Crystals that contain boron: formation energy, effective electron mass and mean nearest-neighbour distance

Listed are 7 crystals that contain boron and their formation energy, effective electron mass and mean nearest-neighbour distance. The calculations used rVV10 and were carried out in Quantum ESPRESSO 7.5.

```
crystal	formation energy (eV/atom)	electron mass (mₑ)	mean nearest-neighbour distance (Å)
InB2PN2 (Cm)	-0.2138	0.38	1.650
BN (R3m)	-1.3361	0.52	1.456
AlB2PN2 (Cm)	-0.6051	0.48	1.605
Al2B2P3N (P-6m2)	0.1426	0.28	1.989
BN (Fmm2)	-1.3339	0.48	1.455
BN (P6_3/mmc)	-1.3337	0.55	1.454
AlBN2 (P-6m2)	-0.4997	0.82	1.668
```

The mean nearest-neighbour distance mostly follows the formation energy. A higher formation energy usually comes with a larger mean nearest-neighbour distance. Compare BN (P6_3/mmc) with BN (R3m). With −1.3337 eV/atom against −1.3361 eV/atom, BN (P6_3/mmc) has the higher formation energy. Its mean nearest-neighbour distance, however, is smaller, at 1.454 Å against 1.456 Å. The formation energy ranges from −1.3361 eV/atom for BN (R3m) to 0.1426 eV/atom for Al2B2P3N.